Calculations with r2SCAN in VASP 6.6.1 were carried out for 10 crystals of space group P2/m. The table gives the resulting net spin moments per atom. The structures used here are those obtained from a relaxation with PBE. The column for mean atomic mass requires no calculation of the kind described above. It is determined by the formula.

| crystal | net moment per atom (μB) | mean atomic mass (u) |
|---|---|---|
| MnFe2Pd3 | 1.90 | 81 |
| MnFe2Ni3 | 1.90 | 57 |
| ZrCrAgTe4 | 0.43 | 109 |
| Pt3RhO8 | 0.08 | 68 |
| MnFe2Pt3 | 1.90 | 125 |
| CrFeAs4 | 0.18 | 68 |
| AlCo | 0.33 | 43 |
| Co4Ni8PdPt | 0.99 | 72 |
| Zr2MoSnTe8 | 0.13 | 118 |
| Fe2NiPt | 1.76 | 91 |

Comparing the mean atomic mass with the net spin moment per atom across the table reveals no clear pattern. For the 3 entries that contain manganese, the net spin moment per atom averages 1.90 μB. The remaining entries average 0.56 μB.